**Volume per atom, degree of spin polarisation near the Fermi level, net spin moment per atom and density of crystals that contain nitrogen, calculated values**

The following table gives the volume per atom, degree of spin polarisation near the Fermi level, net spin moment per atom and density for 10 crystals that contain nitrogen. These values come from PBE calculations carried out in Quantum ESPRESSO.

| crystal | structure | volume per atom (Å³) | degree of spin polarisation (%) | net moment per atom (μB) | density (g/cm³) |
|---|---|---|---|---|---|
| Al3CoN | R3m | 13.06 | 36 | 0.1 | 3.9 |
| Sc2MnSiN4 | P-6m2 | 11.79 | 41 | 0.5 | 4.0 |
| VN | zinc blende | 10.95 | 50 | 0.4 | 4.9 |
| Fe4N | P-43m | 11.32 | 45 | 1.8 | 7.0 |
| Nb2VCN2 | I4mm | 10.44 | 34 | 0.2 | 7.3 |
| ZnCo3N | Pm-3m | 10.46 | 37 | 0.6 | 8.1 |
| Ti2TaN3 | P-6m2 | 10.25 | 0 | 0.2 | 8.6 |
| HfTiCrN3 | Imm2 | 10.20 | 22 | 0.3 | 8.7 |
| Mn6CoIrN2 | Fm-3m | 10.61 | 6 | 1.0 | 9.5 |
| Hf4Cr2CN | P-3m1 | 15.60 | 2 | 0.6 | 11.2 |

VN has the highest degree of spin polarisation near the Fermi level in the table, and Ti2TaN3 has the lowest degree of spin polarisation near the Fermi level. The degree of spin polarisation near the Fermi level mostly decreases as the density increases.

Compared with Al3CoN, Fe4N has a higher density (7.0 g/cm³ against 3.9 g/cm³) but a higher degree of spin polarisation near the Fermi level (45 % against 36 %), contrary to the trend. The density of Ti2TaN3 (8.6 g/cm³) is close to that of HfTiCrN3 (8.7 g/cm³), whereas their degree of spin polarisation near the Fermi level differs clearly, 0 % compared with 22 %.